# Crystals that contain zirconium: calculated volume per atom and density

Calculated values of the volume per atom and density are presented for 10 crystals that contain zirconium. The calculations were carried out with the unnamed code at the PBE level. The column for mean atomic mass is taken from the formula and is not a result of the calculations.

| crystal | structure | mean atomic mass (u) | volume per atom (Å³) | density (g/cm³) |
|---|---|---|---|---|
| Zr5CuPb3 | P6_3/mcm | 127 | 22.1 | 9.52 |
| Zr3Ta3Sb2 | Pmm2 | 133 | 20.2 | 10.88 |
| Zr3Ru2WSi3 | Amm2 | 83 | 16.3 | 8.44 |
| ZrFe3Mo3Ge6 | Cmm2 | 76 | 15.5 | 8.09 |
| ZrHfTi2Ir4Si4 | Pm | 104 | 15.4 | 11.19 |
| ZrTi3Si8 | Cm | 38 | 15.0 | 4.23 |
| Ba2ZrNbO6 | Fm-3m | 55 | 14.5 | 6.34 |
| Pr2ZrCoO6 | Fm-3m | 53 | 12.4 | 7.07 |
| ZrTiO4 | Pc | 34 | 11.2 | 5.02 |
| Zr2HfTiSi4O16 | C2 | 32 | 9.8 | 5.48 |

Values of the volume per atom range from 9.8 Å³ for Zr2HfTiSi4O16 to 22.1 Å³ for Zr5CuPb3. On the whole, the data show a positive tendency, with a higher mean atomic mass mostly found alongside a larger volume per atom. Zr5CuPb3 and Zr3Ta3Sb2 run counter to this tendency. The volume per atom of Zr5CuPb3 (22.1 Å³) exceeds that of Zr3Ta3Sb2 (20.2 Å³), whereas the mean atomic mass of Zr5CuPb3 (127 u) is lower than that of Zr3Ta3Sb2 (133 u). The 4 crystals that contain oxygen have a mean volume per atom of 12.0 Å³, compared with 17.4 Å³ for the remainder.